For this exercise we computed the mean nearest-neighbour distance, formation energy and density of 10 crystals that contain tungsten with rev-vdW-DF2, using CP2K 2026.2, and collected the results in the following table.

```json
[
  {"crystal": "WS2", "structure": "P6_3/mmc", "mean nearest-neighbour distance (Å)": 2.41, "formation energy (eV/atom)": -0.9923, "density (g/cm³)": 7.624},
  {"crystal": "AlWS4", "structure": "C2/m", "mean nearest-neighbour distance (Å)": 2.34, "formation energy (eV/atom)": -0.8595, "density (g/cm³)": 5.096},
  {"crystal": "AlGaW2S8", "structure": "Cm", "mean nearest-neighbour distance (Å)": 2.34, "formation energy (eV/atom)": -0.7492, "density (g/cm³)": 5.333},
  {"crystal": "ReWS4", "structure": "P-3m1", "mean nearest-neighbour distance (Å)": 2.41, "formation energy (eV/atom)": -0.6998, "density (g/cm³)": 7.720},
  {"crystal": "WMo3Se8", "structure": "Pmm2", "mean nearest-neighbour distance (Å)": 2.55, "formation energy (eV/atom)": -0.6252, "density (g/cm³)": 7.258},
  {"crystal": "NbW3Se8", "structure": "P-6m2", "mean nearest-neighbour distance (Å)": 2.57, "formation energy (eV/atom)": -0.5989, "density (g/cm³)": 8.275},
  {"crystal": "WS3", "structure": "P4/ncc", "mean nearest-neighbour distance (Å)": 2.23, "formation energy (eV/atom)": -0.4473, "density (g/cm³)": 4.766},
  {"crystal": "Zn3WN4", "structure": "Pmn2_1", "mean nearest-neighbour distance (Å)": 1.94, "formation energy (eV/atom)": -0.4296, "density (g/cm³)": 7.266},
  {"crystal": "NbWTe4", "structure": "Cm", "mean nearest-neighbour distance (Å)": 2.77, "formation energy (eV/atom)": -0.1812, "density (g/cm³)": 8.098},
  {"crystal": "WTe2", "structure": "P6_3/mmc", "mean nearest-neighbour distance (Å)": 2.76, "formation energy (eV/atom)": 0.0245, "density (g/cm³)": 9.152}
]
```

The mean nearest-neighbour distance ranges from 1.94 Å for Zn3WN4 up to 2.77 Å for NbWTe4. If you plot the mean nearest-neighbour distance against the density, most points follow a rising trend, so a higher density usually means a larger mean nearest-neighbour distance.

Contrary to this tendency, Zn3WN4 has a higher density than AlWS4 (7.266 g/cm³ against 5.096 g/cm³), while its mean nearest-neighbour distance is smaller (1.94 Å against 2.34 Å). In density, WMo3Se8 and Zn3WN4 hardly differ (7.258 g/cm³ against 7.266 g/cm³). In mean nearest-neighbour distance, however, they do: 2.55 Å for WMo3Se8, 1.94 Å for Zn3WN4.